### Volume per atom, formation energy and density of crystals of space group P6_3/mmc that contain tin

Below are volume per atom, formation energy and density of 9 crystals of space group P6_3/mmc that contain tin. All values were calculated with SevenNet-0 in SevenNet.

| crystal | volume per atom (Å³) | formation energy (eV/atom) | density (g/cm³) |
|---|---|---|---|
| LaCuSn | 25.319 | -0.612 | 7.0 |
| Ni2AuSn3 | 19.309 | -0.267 | 9.6 |
| Nb3Sn | 19.192 | -0.101 | 8.6 |
| Ag2AuSn3 | 23.797 | -0.084 | 8.9 |
| V3Sn | 15.642 | -0.033 | 7.2 |
| MnCoSn | 14.729 | -0.005 | 8.7 |
| Ta3Sn | 19.163 | 0.023 | 14.3 |
| Mo3Sn | 17.158 | 0.025 | 9.8 |
| MnWSn | 16.963 | 0.540 | 11.7 |

The largest volume per atom belongs to LaCuSn (25.319 Å³), the smallest volume per atom to MnCoSn (14.729 Å³). Crystals with a larger volume per atom mostly have a lower formation energy, with some exceptions. Compare Ta3Sn and V3Sn. Ta3Sn has a larger volume per atom (19.163 Å³ vs 15.642 Å³), but its formation energy is higher: 0.023 eV/atom vs -0.033 eV/atom. Down the group, volume per atom does not change in one direction: V3Sn 15.642 Å³, Nb3Sn 19.192 Å³, Ta3Sn 19.163 Å³. Similar volume per atom, different formation energy: Mo3Sn at 17.158 Å³ and 0.025 eV/atom, MnWSn at 16.963 Å³ and 0.540 eV/atom.